# Computed work function, mean nearest-neighbour distance and surface energy for films with (001) faces that contain silicon

Calculated values of work function, mean nearest-neighbour distance and surface energy for 9 films with (001) faces that contain silicon are given below. All runs used PBEsol in the unnamed plane-wave code.

```json
[
  {"crystal": "Tl2HgSiTe4(001)", "crystal structure": "I-42m", "film": "17.5 Å", "work function (eV)": 5.092, "mean nearest-neighbour distance (Å)": 2.7967, "surface energy (J/m²)": 0.544},
  {"crystal": "TiNiSi(001)", "crystal structure": "Pnma", "film": "7.0 Å", "work function (eV)": 4.028, "mean nearest-neighbour distance (Å)": 2.3692, "surface energy (J/m²)": 2.887},
  {"crystal": "W2MoSi6(001)", "crystal structure": "C222", "film": "13.2 Å", "work function (eV)": 4.331, "mean nearest-neighbour distance (Å)": 2.4958, "surface energy (J/m²)": 2.260},
  {"crystal": "LiAlSi(001)", "crystal structure": "P4/nmm", "film": "19.9 Å", "work function (eV)": 3.151, "mean nearest-neighbour distance (Å)": 2.6068, "surface energy (J/m²)": 0.419},
  {"crystal": "CoNiSiGe(001)", "crystal structure": "P2_1/m", "film": "17.6 Å", "work function (eV)": 4.491, "mean nearest-neighbour distance (Å)": 2.2715, "surface energy (J/m²)": 1.949},
  {"crystal": "OsSi(001)", "crystal structure": "P2_13", "film": "9.5 Å", "work function (eV)": 4.928, "mean nearest-neighbour distance (Å)": 2.3656, "surface energy (J/m²)": 2.997},
  {"crystal": "TiPtSi(001)", "crystal structure": "Pnma", "film": "7.3 Å", "work function (eV)": 4.316, "mean nearest-neighbour distance (Å)": 2.4691, "surface energy (J/m²)": 2.516},
  {"crystal": "SrSi2(001)", "crystal structure": "P4_332", "film": "4.9 Å", "work function (eV)": 3.386, "mean nearest-neighbour distance (Å)": 2.6020, "surface energy (J/m²)": 0.924},
  {"crystal": "LaRhSi(001)", "crystal structure": "P2_13", "film": "6.3 Å", "work function (eV)": 3.412, "mean nearest-neighbour distance (Å)": 2.4529, "surface energy (J/m²)": 1.465}
]
```

The surface energy ranged from 0.419 J/m² for LiAlSi(001) up to 2.997 J/m² for OsSi(001). Crystals with a higher surface energy mostly had a smaller mean nearest-neighbour distance. TiNiSi(001) and CoNiSiGe(001) were one exception. Although TiNiSi(001) had the higher surface energy (2.887 J/m², against 1.949 J/m² for CoNiSiGe(001)), its mean nearest-neighbour distance of 2.3692 Å was larger than the 2.2715 Å of CoNiSiGe(001).